## Computed band gaps for a set of crystals that contain nitrogen

Using VASP at the optB86b-vdW level, we calculated the band gaps of 8 crystals that contain nitrogen. The results are tabulated below. The crystal structures were relaxed beforehand with PBEsol. Unlike the other columns, the mean atomic mass requires no calculation, as it is fixed by the formula.

| crystal | structure | mean atomic mass (u) | band gap (eV) |
|---|---|---|---|
| TaNb4N5 | I4/mmm | 62.26 | 0.0 |
| NbN | NiAs type | 53.46 | 0.0 |
| ZrTiN2 | P2/m | 41.78 | 0.0 |
| Zr3C2N | P6_322 | 51.95 | 0.0 |
| Zr2N2O | I4/mmm | 45.29 | 1.6 |
| Ge3N4 | Fd-3m | 39.13 | 2.2 |
| Si3Ge3N8 | P-6 | 29.59 | 3.1 |
| Si3Ge3N8 | Pm | 29.59 | 3.3 |

The band gap and the mean atomic mass broadly move in opposite directions: crystals with a larger band gap mostly show a lower mean atomic mass. For Zr2N2O and ZrTiN2 the pattern is reversed: Zr2N2O has the larger band gap (1.6 eV vs 0.0 eV) but the higher mean atomic mass (45.29 u vs 41.78 u). For the 3 entries that contain germanium, the mean band gap comes to 2.9 eV. For all other entries it is 0.3 eV.